We calculated the change in volume per atom and distance to the site's neighbours for 12 point defects in crystals that contain iridium, using MACE-MPA-0 in MACE, and collected the results in the table that follows.

```
crystal	crystal structure	defect	change in volume (%)	mean distance to neighbours (Å)
Pt4Ir	I4/m	25% Ga	-1.6	2.777
TaIrSi	Pnma	Fe-doped, cell of 24 atoms	-1.2	2.340
LaIn5Ir	P4/mmm	Al-doped, cell of 28 atoms	-1.0	3.292
IrO2	rutile	12.5% Ga, +0.75% biaxial strain in the (001) plane	-0.8	2.001
SrIr2	cubic Laves	Ni-doped, cell of 24 atoms	-0.7	2.719
MnIr	P4/mmm	Co-doped, cell of 32 atoms	-0.5	2.667
PdIr2	I4/mmm	Ni-doped, −0.8% biaxial strain in the (001) plane, cell of 27 atoms	-0.5	2.703
AlInIr6	P4/mmm	Pd-doped, cell of 32 atoms	0.2	2.836
V6CoIr	Pm-3	Ni-doped, cell of 32 atoms	0.2	2.643
LaNiIrAs2	P4/nmm	Cu-doped, cell of 30 atoms	0.5	2.544
Ir3Mo	P6_3/mmc	16.7% Nb	0.7	2.758
RhIr3O8	Cmmm	P-doped, cell of 24 atoms	4.4	2.118
```

If you try to line up the distances to the site's neighbours against the changes in volume per atom, no clear pattern comes out for these crystals. If you run down the column, P-doped RhIr3O8 has the largest change in volume per atom at 4.4 %, and Pt4Ir with 25% Ga has the smallest at -1.6 %.